### Calculated densities for crystals of space group R3m

Calculations with LDA in VASP gave the densities listed here. The table holds 13 crystals of space group R3m. Unlike the other columns, the mean atomic mass is not computed. The formula gives it.

\begin{tabular}{lrr}
\hline
crystal & mean atomic mass (u) & density (g/cm³) \\
\hline
MoTeSe & 101 & 7.71 \\
SbAs & 98 & 6.63 \\
Sb3AsSe3 & 97 & 5.78 \\
MgHgSe2 & 96 & 5.94 \\
AlGa4Sb5 & 91 & 5.42 \\
AlGa4In3As8 & 78 & 5.38 \\
Ga4SbAs2P & 73 & 5.28 \\
Cu3AsSe3S & 67 & 5.64 \\
MgZnSe2 & 62 & 4.37 \\
SiGe3 & 61 & 4.68 \\
YSc2In2N5 & 48 & 6.59 \\
SrTiO3 & 37 & 5.28 \\
Si3GeO8 & 24 & 2.22 \\
\hline
\end{tabular}

The density ranges from 2.22 g/cm³ for Si3GeO8 to 7.71 g/cm³ for MoTeSe. As a rule, a higher density comes with a higher mean atomic mass. The rule is not strict. The tendency does not hold for YSc2In2N5 and AlGa4In3As8. The density is 6.59 g/cm³ for YSc2In2N5 and 5.38 g/cm³ for AlGa4In3As8. The mean atomic mass is 48 u for YSc2In2N5 and 78 u for AlGa4In3As8, so lower for YSc2In2N5. Density is mean atomic mass divided by volume per atom. AlGa4In3As8 has the heavier atoms, but also the larger volume per atom: 24.1 Å³ against 12.1 Å³ for YSc2In2N5. The volume wins, and AlGa4In3As8 is less dense. SbAs and YSc2In2N5 have nearly the same density: 6.63 g/cm³ and 6.59 g/cm³. Their mean atomic mass differs clearly: 98 u against 48 u.